We calculated the density, maximum zone-centre phonon frequency without LO shift and formation energy of 8 crystals of three elements with PET-OMAD-S in UPET 0.3.1, and the results are listed below.

```
crystal                     density (g/cm³)  max. phonon at Γ, no LO shift (cm⁻¹)  formation energy (eV/atom)
NbW2Mo (Imm2)                        14.428                                254.03                     -0.0428
HfV2Si3 (Cmmm)                        7.140                                402.68                     -0.3617
MgPb2H6 (I4/mmm)                      7.060                               1187.88                      0.2835
Ga7AsN6 (R3m)                         6.082                                683.44                     -0.4270
Sc2GaN3 (I4/mmm)                      5.236                                665.77                     -1.4085
RbHgBr3 (cubic perovskite)            5.220                                154.88                     -1.0758
GaSb2P3 (I-4m2)                       4.570                                346.12                      0.2194
Si3SnC4 (P3m1)                        4.461                                883.01                      0.1137
```

For these crystals, the maximum zone-centre phonon frequency without LO shift and the density appear to vary independently of each other. No crystal here goes above the density of NbW2Mo, which is 14.428 g/cm³, or below that of Si3SnC4, which is 4.461 g/cm³.